# Work function, surface energy and mean nearest-neighbour distance of films that contain tantalum

The work function, surface energy and mean nearest-neighbour distance of 9 films that contain tantalum fill the table below. None of these numbers is measured. Quantum ESPRESSO computes them all with PBE.

```json
[
  {"crystal": "Ta2WMo2(100)", "crystal structure": "C2/m", "film": "6.5 Å", "work function (eV)": 4.029, "surface energy (J/m²)": 3.08, "mean nearest-neighbour distance (Å)": 2.6448},
  {"crystal": "ZrTaC2(110)", "crystal structure": "P4/mmm", "film": "9.2 Å", "work function (eV)": 3.433, "surface energy (J/m²)": 1.40, "mean nearest-neighbour distance (Å)": 2.2143},
  {"crystal": "TaNb3(110)", "crystal structure": "Fm-3m", "film": "4.7 Å", "work function (eV)": 4.438, "surface energy (J/m²)": 2.17, "mean nearest-neighbour distance (Å)": 2.7053},
  {"crystal": "TaNbP2(010)", "crystal structure": "Cm", "film": "8.3 Å", "work function (eV)": 4.643, "surface energy (J/m²)": 2.72, "mean nearest-neighbour distance (Å)": 2.4749},
  {"crystal": "HfTa2NbO8(010)", "crystal structure": "Imm2", "film": "3.5 Å", "work function (eV)": 5.056, "surface energy (J/m²)": 1.07, "mean nearest-neighbour distance (Å)": 1.9602},
  {"crystal": "TaAl2Ni(100)", "crystal structure": "I-4m2", "film": "5.7 Å", "work function (eV)": 4.305, "surface energy (J/m²)": 1.96, "mean nearest-neighbour distance (Å)": 2.6135},
  {"crystal": "TaNb2CN2(001)", "crystal structure": "Immm", "film": "18.9 Å", "work function (eV)": 3.429, "surface energy (J/m²)": 1.66, "mean nearest-neighbour distance (Å)": 2.1627},
  {"crystal": "TaWMo(010)", "crystal structure": "Fmm2", "film": "9.2 Å", "work function (eV)": 4.645, "surface energy (J/m²)": 2.81, "mean nearest-neighbour distance (Å)": 2.7330},
  {"crystal": "TaWN2(100)", "crystal structure": "Imm2", "film": "8.8 Å", "work function (eV)": 4.449, "surface energy (J/m²)": 2.21, "mean nearest-neighbour distance (Å)": 2.1404}
]
```

Crystals with a larger mean nearest-neighbour distance mostly have a higher surface energy as well. With a mean nearest-neighbour distance of 2.2143 Å, ZrTaC2(110) outranks TaWN2(100) at 2.1404 Å. Its surface energy, however, comes out lower: 1.40 J/m² for ZrTaC2(110) against 2.21 J/m² for TaWN2(100). The mean nearest-neighbour distance ranges from 1.9602 Å for HfTa2NbO8(010) up to 2.7330 Å for TaWMo(010).